**Elastic constant C13, lattice parameter a and elastic constant C33 of crystals with the wurtzite structure, calculated values**

Using the chgnet package with CHGNet 0.3.0, the elastic constant C13, lattice parameter a and elastic constant C33 were calculated for 13 crystals with the wurtzite structure, and the results are collected below.

| crystal | C13 (GPa) | a (Å) | C33 (GPa) |
|---|---|---|---|
| InAs | 27.1 | 4.353 | 46 |
| ZnSe | 28.7 | 4.041 | 77 |
| InP | 30.3 | 4.205 | 57 |
| AlSb | 38.2 | 4.360 | 75 |
| CuCl | 43.0 | 3.807 | 82 |
| InN | 67.0 | 3.581 | 143 |
| AlP | 70.0 | 3.893 | 99 |
| GaP | 72.6 | 3.887 | 124 |
| ZnO | 91.2 | 3.293 | 178 |
| BP | 133.1 | 3.214 | 199 |
| AlN | 162.0 | 3.130 | 310 |
| GaN | 177.0 | 3.218 | 328 |
| WN | 214.8 | 2.896 | 461 |

As a rule, though not without exception, the crystals with a larger lattice parameter a show a lower elastic constant C33. AlSb and InAs run against this tendency. The lattice parameter a of AlSb is larger (4.360 Å against 4.353 Å), yet its elastic constant C33 is higher (75 GPa against 46 GPa).